## Crystals that contain germanium: shear modulus, bulk modulus, maximum zone-centre phonon frequency without LO shift and density

The table we put together listed the shear modulus, bulk modulus, maximum zone-centre phonon frequency without LO shift and density of 15 crystals that contain germanium, all calculated with SevenNet-l3i5 in SevenNet.

| crystal | shear modulus (GPa) | bulk modulus (GPa) | max. phonon at Γ, no LO shift (cm⁻¹) | density (g/cm³) |
|---|---|---|---|---|
| GeSb2O6 (R3) | 29.4 | 63.09 | 677 | 5.5 |
| Pd4SiGe3 (Pm) | 26.2 | 121.78 | 305 | 8.5 |
| CoPtGe2 (Pmc2_1) | 37.8 | 142.19 | 253 | 11.1 |
| Ru4GeC3 (R3m) | 20.5 | 143.85 | 654 | 8.0 |
| TiCoSi3Ge (C2) | 34.0 | 144.10 | 452 | 5.4 |
| NiPtSiGe (P2_1/m) | 38.3 | 144.23 | 332 | 10.1 |
| NiPd5Ge3 (Amm2) | 29.4 | 151.94 | 241 | 10.0 |
| Ni5Pt3Si5Ge3 (Pm) | 43.3 | 158.91 | 382 | 9.2 |
| Al4GeO8 (C2/m) | 93.5 | 168.59 | 859 | 3.9 |
| Al2CdGeO6 (R3) | 87.8 | 187.96 | 704 | 5.6 |
| HfGeO4 (Pc) | 88.2 | 196.58 | 757 | 8.1 |
| Nb3Co3Si2Ge (P-6) | 72.0 | 208.36 | 429 | 7.8 |
| TaW3Si6Ge2 (C2/m) | 90.9 | 213.48 | 419 | 10.1 |
| W2Si3Ge (Amm2) | 95.9 | 222.72 | 460 | 10.3 |
| RuWSi3Ge (P4mm) | 71.6 | 234.65 | 540 | 8.8 |

Crystals whose density was higher usually had a maximum zone-centre phonon frequency without LO shift that was lower, with some exceptions. Take W2Si3Ge and Pd4SiGe3. W2Si3Ge had a higher density (10.3 g/cm³ vs. 8.5 g/cm³) but a higher maximum zone-centre phonon frequency without LO shift (460 cm⁻¹ vs. 305 cm⁻¹), which went against the trend. Al4GeO8 stood out with the highest maximum zone-centre phonon frequency without LO shift of the set, 859 cm⁻¹, and NiPd5Ge3 with the lowest maximum zone-centre phonon frequency without LO shift, 241 cm⁻¹.

We should keep in mind that calculations of this kind do not settle whether all of these crystals can be made. Some are known only on paper.